Below you will find maximum zone-centre phonon frequency without LO shift and volume per atom of 20 crystals with the cubic Laves structure. The numbers come from r2SCAN calculations run in GPAW 26.7.0.

| crystal | max. phonon at Γ, no LO shift (cm⁻¹) | volume per atom (Å³) |
|---|---|---|
| ZrZn2 | 267.6 | 16.51 |
| YSn2 | 177.3 | 27.11 |
| NaAu2 | 207.1 | 20.51 |
| CaRh2 | 257.1 | 17.81 |
| NaPt2 | 238.2 | 17.71 |
| YIr2 | 210.4 | 17.84 |
| TaV2 | 353.3 | 15.06 |
| CdPd2 | 314.0 | 17.23 |
| NaAg2 | 213.9 | 20.74 |
| CaGa2 | 225.3 | 20.50 |
| NaCu2 | 246.1 | 15.33 |
| NaCd2 | 172.3 | 24.29 |
| CaIn2 | 191.4 | 26.74 |
| Au2Pb | 183.2 | 21.89 |
| CaPt2 | 216.8 | 18.78 |
| LuAl2 | 431.7 | 19.03 |
| ZrCo2 | 316.7 | 13.40 |
| SrRh2 | 212.8 | 19.18 |
| CaPd2 | 253.2 | 18.92 |
| ScNi2 | 333.9 | 13.41 |

YSn2 comes out on top for volume per atom with 27.11 Å³, while ZrCo2 sits at the bottom with 13.40 Å³. In most cases a higher maximum zone-centre phonon frequency without LO shift goes along with a smaller volume per atom.

LuAl2 goes against this: its maximum zone-centre phonon frequency without LO shift is higher than that of NaCu2 (431.7 cm⁻¹ against 246.1 cm⁻¹), yet its volume per atom is larger (19.03 Å³ against 15.33 Å³). The volume per atom changes direction along NaCu2 15.33 Å³, NaAg2 20.74 Å³, NaAu2 20.51 Å³, even though only one element moves down its group.